**Overview of change in volume per atom and distance to the site's neighbours in point defects in crystals that contain cadmium**

Here you will find 13 point defects in crystals that contain cadmium together with their change in volume per atom and distance to the site's neighbours. Every value comes from a MACE-MPA-0 calculation run in MACE.

```
crystal      crystal structure                                            defect  change in volume (%)  mean distance to neighbours (Å)
CdCO3                     R-3c                                           12.5% B                 0.307                            1.383
CdGeN2                    P3m1  11.1% Al, +1% biaxial strain in the (0001) plane                −0.284                            1.813
CsCdF3        cubic perovskite                        Mg-doped, cell of 35 atoms                −3.289                            2.098
CdGeP2                   I-42d                        Ti-doped, cell of 32 atoms                −0.940                            2.423
MgZnCd4S6                 P3m1                        Ag-doped, cell of 48 atoms                 0.031                            2.544
Mg2BeCd2Te5                R3m                                          6.67% As                −0.327                            2.585
CdAs2                   I4_122     25% Ge, +1% biaxial strain in the (001) plane                 0.703                            2.603
CdTe               zinc blende                         S-doped, cell of 32 atoms                −2.268                            2.623
CdHgS2                  Pna2_1                        Se-doped, cell of 32 atoms                 0.843                            2.681
ZnCdHgTe3                 P3m1                        Al-doped, cell of 24 atoms                −1.069                            2.682
CdSnAs2                   R-3m                        Zn-doped, cell of 28 atoms                −1.236                            2.723
BaCd2P2                  P-3m1                        Ge-doped, cell of 30 atoms                 1.078                            2.781
Cd5Te3Se2                  R3m                        Sb-doped, cell of 30 atoms                 0.320                            2.801
```

Knowing the distance to the site's neighbours of a crystal here tells you little about its change in volume per atom. The largest distance to the site's neighbours in this set belongs to Sb-doped Cd5Te3Se2 (2.801 Å). The smallest belongs to CdCO3 with 12.5% B (1.383 Å).